Formation energies across crystals of space group C2/m

The rows hold 16 crystals of space group C2/m. Their formation energies are calculated values, obtained with PBE in SIESTA 5.4.2. The mean atomic mass was not computed. It is read off the chemical formula.

| crystal | mean atomic mass (u) | formation energy (eV/atom) |
|---|---|---|
| Zr2TiN3 | 45.4 | −1.95 |
| NbMo3N4 | 54.6 | −0.77 |
| VNi4Mo | 63.6 | −0.17 |
| Zr2Hf2CN3 | 74.2 | −1.75 |
| Ta3Nb4C7 | 71.3 | −0.67 |
| HfNb5N6 | 60.6 | −1.34 |
| Hf2Nb5N7 | 65.7 | −1.43 |
| Y3InN4 | 54.7 | −1.45 |
| LaY3Al8 | 51.8 | −0.53 |
| TiNb2N3 | 45.9 | −1.46 |
| ZrTiW2C4 | 69.4 | −0.49 |
| TaAs2 | 110.3 | −0.43 |
| Al2P3 | 29.4 | 0.04 |
| Hf2Mo5N7 | 66.8 | −0.75 |
| Hf6TaC7 | 95.4 | −1.01 |
| MnSnN2 | 50.4 | 0.07 |

At the top for formation energy stands MnSnN2, with 0.07 eV/atom. At the bottom stands Zr2TiN3, with −1.95 eV/atom. The formation energy does not follow the mean atomic mass in any clear way. Of the crystals, 9 contain nitrogen. Their mean formation energy is −1.20 eV/atom, against −0.47 eV/atom for the others.